Below are 11 films that contain gold. For each one, the table gives density of states near the Fermi level and work function. The values come from r2SCAN calculations in GPAW. The atomic positions and cells were first relaxed with PBEsol.

| crystal | crystal structure | film | DOS within 0.2 eV of the Fermi level (states/eV per atom) | work function (eV) |
|---|---|---|---|---|
| Ca3Au(100) | Pnma | 7.8 Å | 0.69 | 2.53 |
| K2Au3(100) | Immm | 7.3 Å | 0.32 | 3.12 |
| Li2GaAu(110) | F-43m | 8.7 Å | 0.27 | 3.92 |
| AuSnBi(11-20) | P3m1 | 8.4 Å | 0.56 | 4.31 |
| In2NiCu2Au(11-20) | P3m1 | 8.8 Å | 0.39 | 4.43 |
| TiAu4(001) | I4/m | 7.9 Å | 0.58 | 4.53 |
| Mg3Au2B10(10-11) | – | 11 Å, Au at the surface | 0.15 | 4.57 |
| InAu3(100) | – | 7 Å, Au at the surface | 0.41 | 4.79 |
| AlAu2(001) | I4/mmm | 17.5 Å | 0.24 | 4.87 |
| Au3TeS2(10-10) | – | 10 Å, Te at the surface | 0.85 | 5.20 |
| Au3Pd(100) | I4/mmm | 4.1 Å | 0.44 | 5.40 |

The work function ranges from 2.53 eV for Ca3Au(100) to 5.40 eV for Au3Pd(100). Density of states near the Fermi level does not tell us much about work function here. There is no clear pattern.